**Calculated surface energy and mean nearest-neighbour distance of films with (100) faces that contain phosphorus**

The table lists the surface energy and mean nearest-neighbour distance of 8 films with (100) faces that contain phosphorus. All values were calculated with MACE-MPA-0 in MACE.

| crystal | crystal structure | film | surface energy (J/m²) | mean nearest-neighbour distance (Å) |
|---|---|---|---|---|
| NbP2(100) | C2/m | 7.7 Å | 1.8 | 2.3934 |
| WP2(100) | C2/m | 11.1 Å | 1.6 | 2.4090 |
| MgNi2P(100) | Pnma | 16.0 Å | 1.5 | 2.3400 |
| CaNiAgP2(100) | I-4m2 | 6.1 Å | 0.8 | 2.4696 |
| Ga5SbP4(100) | Imm2 | 6.0 Å | 0.6 | 2.3706 |
| Ga3As2P(100) | I-4m2 | 5.9 Å | 0.6 | 2.4031 |
| BiPO4(100) | Cmcm | 10.5 Å | 0.4 | 1.6896 |
| In5Bi2P3(100) | I-4m2 | 8.8 Å | 0.3 | 2.6311 |

The surface energy does not tell us much about the mean nearest-neighbour distance in this table. There is no clear pattern. Of all the crystals, NbP2(100) has the highest surface energy (1.8 J/m²). In5Bi2P3(100) has the lowest surface energy (0.3 J/m²).